### Computed density of states near the Fermi level and defect formation energy for a set of point defects in crystals that contain zinc

This table contains 8 point defects in crystals that contain zinc. Their density of states near the Fermi level and defect formation energy were not taken from experiment but calculated with PBE in SIESTA 5.4.2.

```
crystal     crystal structure                                                        defect  DOS within 0.4 eV of the Fermi level (states/eV per atom)  defect formation energy (eV)
ZnSnAsP                   R3m                              O interstitial, cell of 29 atoms                                                      0.111                          -1.3
Ca3ZnCu2O6               P2/m                           Zn-on-Cu antisite, cell of 24 atoms                                                      0.133                          -0.9
ZnAg3                    Cmmm  Zn-on-Ag antisite (next to 10 Ag and 2 Zn), cell of 32 atoms                                                      0.261                          -0.1
La2ZnNiSb4              P-4m2                                  Zn vacancy, cell of 31 atoms                                                      0.467                          -0.1
Li2MgZnAg4               R-3m                           Li-on-Mg antisite, cell of 32 atoms                                                      0.304                           0.1
HfZn2             cubic Laves                           Zn-on-Hf antisite, cell of 24 atoms                                                      0.712                           1.1
ZnNiCu2                P4/mmm                                  Cu vacancy, cell of 31 atoms                                                      0.338                           1.6
MnZn3                  P4/mmm                    Zn vacancy (site 2 of 2), cell of 31 atoms                                                      0.472                           1.9
```

- For most crystals in the table, a higher density of states near the Fermi level is accompanied by a higher defect formation energy.
- Against this tendency, the defect formation energy of the Zn vacancy in La2ZnNiSb4 (-0.1 eV) is lower than that of the Li-on-Mg antisite in Li2MgZnAg4 (0.1 eV), even though the density of states near the Fermi level of the Zn vacancy in La2ZnNiSb4 (0.467 states/eV per atom) is higher than that of the Li-on-Mg antisite in Li2MgZnAg4 (0.304 states/eV per atom).
- At the upper end of the range of density of states near the Fermi level lies the Zn-on-Hf antisite in HfZn2 with 0.712 states/eV per atom. At the lower end lies the O interstitial in ZnSnAsP with 0.111 states/eV per atom.

Neutral defects are considered, with energies referenced to the pure elements for the atoms exchanged.